For 13 crystals of two elements, the Fermi velocity, density and volume per atom were calculated with GPAW at the LDA level. The results are given in the table. The column for the mean atomic mass is given by the formula and does not depend on the calculations.

| crystal | structure | mean Fermi velocity (×10⁵ m/s) | mean atomic mass (u) | density (g/cm³) | volume per atom (Å³) |
|---|---|---|---|---|---|
| Si3C | P-4m2 | 4.16 | 24.1 | 2.787 | 14.34 |
| CoSi | CsCl type | 2.53 | 43.5 | 7.065 | 10.23 |
| ScNi | CsCl type | 6.29 | 51.8 | 5.884 | 14.63 |
| MnCo | CsCl type | 2.88 | 56.9 | 8.817 | 10.72 |
| AlAg | R-3m | 9.34 | 67.4 | 7.126 | 15.71 |
| AlSb | R-3m | 13.34 | 74.4 | 5.657 | 21.83 |
| LuS | rock salt | 9.86 | 103.5 | 9.451 | 18.19 |
| TiAu | P4/nmm | 4.08 | 122.4 | 12.619 | 16.11 |
| NaHg2 | P6/mmm | 9.60 | 141.4 | 10.671 | 22.00 |
| RhPb | R-3m | 6.48 | 155.1 | 13.784 | 18.68 |
| InBi | P4/nmm | 6.83 | 161.9 | 9.480 | 28.36 |
| Hg2Pd | P4/mmm | 7.84 | 169.2 | 13.443 | 20.90 |
| Pt3Sn | Cu3Au type | 3.19 | 176.0 | 18.603 | 15.71 |

Of all entries, AlSb has the highest Fermi velocity and CoSi the lowest, with 13.34 ×10⁵ m/s and 2.53 ×10⁵ m/s respectively. Where the Fermi velocity is higher, the volume per atom is mostly larger too. A departure from this tendency is seen for LuS and InBi. Although the Fermi velocity of LuS (9.86 ×10⁵ m/s) is higher than that of InBi (6.83 ×10⁵ m/s), its volume per atom is smaller, at 18.19 Å³ against 28.36 Å³.